# Density and maximum zone-centre phonon frequency without LO shift for crystals that contain sulfur

Below are density and maximum zone-centre phonon frequency without LO shift for 7 crystals that contain sulfur. The values were computed with GAM, using VASP.

```
crystal,structure,density (g/cm³),"max. phonon at Γ, no LO shift (cm⁻¹)"
In2CuAgS4,I-4,4.485,293.92
AlCuS2,P6_3/mmc,3.373,462.98
RuS2,rutile,5.178,415.88
LiIn2AgS4,I-4,3.906,303.45
Sc2S3,C2/m,2.826,352.51
Mg6Se5S,C2/m,3.791,310.50
SrCa2S3,P-3m1,2.903,300.26
```

Of the crystals listed, RuS2 has the highest density and Sc2S3 the lowest. The data show no clear dependence of density on maximum zone-centre phonon frequency without LO shift. For LiIn2AgS4 and SrCa2S3, maximum zone-centre phonon frequency without LO shift is almost the same (303.45 cm⁻¹, 300.26 cm⁻¹), while density is clearly not (3.906 g/cm³, 2.903 g/cm³).